Calculated density of states near the Fermi level and outward shift of the neighbours across point defects in crystals that contain platinum

Listed below are 8 point defects in crystals that contain platinum, each with its density of states near the Fermi level and outward shift of the neighbours as calculated with PBEsol in the unnamed code.

```
crystal	crystal structure	defect	DOS within 0.4 eV of the Fermi level (states/eV per atom)	mean outward shift of neighbours (Å)
MnGaPt	P6_3/mmc	Ga vacancy, cell of 35 atoms	0.60	-0.2
SrGa2NiPt	P4/nmm	Ni vacancy, cell of 29 atoms	0.50	-0.1
FeCo2Pt	Pmmm	Fe-on-Pt antisite, cell of 32 atoms	1.13	0.0
PdPtGe2	P2_1	Pt-on-Pd antisite, cell of 32 atoms	0.33	0.0
Fe2Ni3Pt3	Pmm2	Pt-on-Fe antisite (site 2 of 2), cell of 32 atoms	0.95	0.0
Ni3PtSi4	Amm2	Si vacancy (6-fold site), cell of 31 atoms	0.22	0.1
Ni5Pt2IrSi8	Pm	Pt-on-Ni antisite (site 4 of 5), cell of 32 atoms	0.25	0.1
Pt2TeSe2S	Cm	Te-on-Pt antisite (next to 1 S, 3 Se and 2 Te), cell of 36 atoms	0.30	0.2
```

With 0.2 Å, the Te-on-Pt antisite in Pt2TeSe2S has the largest outward shift of the neighbours in the table, and the Ga vacancy in MnGaPt has the smallest, at -0.2 Å. Where the outward shift of the neighbours is larger, the density of states near the Fermi level is usually lower. For the Fe-on-Pt antisite in FeCo2Pt, the outward shift of the neighbours of 0.0 Å exceeds the -0.2 Å of the Ga vacancy in MnGaPt, yet its density of states near the Fermi level is higher, 1.13 states/eV per atom against 0.60 states/eV per atom, contrary to the trend.